Computed maximum zone-centre phonon frequency without LO shift and transverse speed of sound for crystals of two elements

I calculated the maximum zone-centre phonon frequency without LO shift and transverse speed of sound of 18 crystals of two elements with EAM, running LAMMPS 22 Jul 2025, and set out the values in the table below. The column of mean atomic masses stands apart from the others: its values follow from the composition alone.

```json
[
  {"crystal": "AlMo3 (Immm)", "mean atomic mass (u)": 79, "max. phonon at Γ, no LO shift (cm⁻¹)": 315.08, "transverse speed of sound (km/s)": 3.1},
  {"crystal": "Al5Ni (P2/m)", "mean atomic mass (u)": 32, "max. phonon at Γ, no LO shift (cm⁻¹)": 390.68, "transverse speed of sound (km/s)": 3.2},
  {"crystal": "CoAg (NiAs type)", "mean atomic mass (u)": 83, "max. phonon at Γ, no LO shift (cm⁻¹)": 236.46, "transverse speed of sound (km/s)": 2.3},
  {"crystal": "Co7Cu (P4/mmm)", "mean atomic mass (u)": 60, "max. phonon at Γ, no LO shift (cm⁻¹)": 313.35, "transverse speed of sound (km/s)": 2.6},
  {"crystal": "Pd5Mo (P-62m)", "mean atomic mass (u)": 105, "max. phonon at Γ, no LO shift (cm⁻¹)": 198.33, "transverse speed of sound (km/s)": 1.8},
  {"crystal": "AlNi (CsCl type)", "mean atomic mass (u)": 43, "max. phonon at Γ, no LO shift (cm⁻¹)": 322.55, "transverse speed of sound (km/s)": 3.3},
  {"crystal": "Fe7Ni (Cmmm)", "mean atomic mass (u)": 56, "max. phonon at Γ, no LO shift (cm⁻¹)": 312.70, "transverse speed of sound (km/s)": 3.0},
  {"crystal": "CoCu (C2/m)", "mean atomic mass (u)": 61, "max. phonon at Γ, no LO shift (cm⁻¹)": 297.93, "transverse speed of sound (km/s)": 2.6},
  {"crystal": "Fe2Ni3 (Immm)", "mean atomic mass (u)": 58, "max. phonon at Γ, no LO shift (cm⁻¹)": 288.66, "transverse speed of sound (km/s)": 2.6},
  {"crystal": "CuAg (Pmmn)", "mean atomic mass (u)": 86, "max. phonon at Γ, no LO shift (cm⁻¹)": 201.75, "transverse speed of sound (km/s)": 1.7},
  {"crystal": "NiPd3 (C2/c)", "mean atomic mass (u)": 94, "max. phonon at Γ, no LO shift (cm⁻¹)": 234.48, "transverse speed of sound (km/s)": 2.1},
  {"crystal": "MgAg3 (Cu3Au type)", "mean atomic mass (u)": 87, "max. phonon at Γ, no LO shift (cm⁻¹)": 274.53, "transverse speed of sound (km/s)": 1.6},
  {"crystal": "CoCu (Pmmn)", "mean atomic mass (u)": 61, "max. phonon at Γ, no LO shift (cm⁻¹)": 301.11, "transverse speed of sound (km/s)": 2.6},
  {"crystal": "Ti2Al3 (R-3m)", "mean atomic mass (u)": 35, "max. phonon at Γ, no LO shift (cm⁻¹)": 272.52, "transverse speed of sound (km/s)": 2.5},
  {"crystal": "Al5Ag2 (R-3m)", "mean atomic mass (u)": 50, "max. phonon at Γ, no LO shift (cm⁻¹)": 295.62, "transverse speed of sound (km/s)": 2.4},
  {"crystal": "FeNi2 (P2/m)", "mean atomic mass (u)": 58, "max. phonon at Γ, no LO shift (cm⁻¹)": 466.23, "transverse speed of sound (km/s)": 3.9},
  {"crystal": "AlCo (CsCl type)", "mean atomic mass (u)": 43, "max. phonon at Γ, no LO shift (cm⁻¹)": 372.83, "transverse speed of sound (km/s)": 4.0},
  {"crystal": "Al5Cu (Pmmm)", "mean atomic mass (u)": 33, "max. phonon at Γ, no LO shift (cm⁻¹)": 290.76, "transverse speed of sound (km/s)": 3.1}
]
```

A higher transverse speed of sound goes, in most cases, with a higher maximum zone-centre phonon frequency without LO shift. Consider Al5Cu and Co7Cu. The transverse speed of sound is 3.1 km/s for Al5Cu and 2.6 km/s for Co7Cu, so Al5Cu has the higher transverse speed of sound. Its maximum zone-centre phonon frequency without LO shift, however, is lower: 290.76 cm⁻¹, as against 313.35 cm⁻¹. NiPd3 and MgAg3 also run against the tendency: the transverse speed of sound is 2.1 km/s for NiPd3 and 1.6 km/s for MgAg3, yet the maximum zone-centre phonon frequency without LO shift is 234.48 cm⁻¹ for NiPd3 and 274.53 cm⁻¹ for MgAg3, so the maximum zone-centre phonon frequency without LO shift of NiPd3 is lower. The highest transverse speed of sound in the table belongs to AlCo and the lowest to MgAg3. Averaged over the 4 crystals that contain silver, the transverse speed of sound is 2.0 km/s. For the remaining crystals the mean is 2.9 km/s.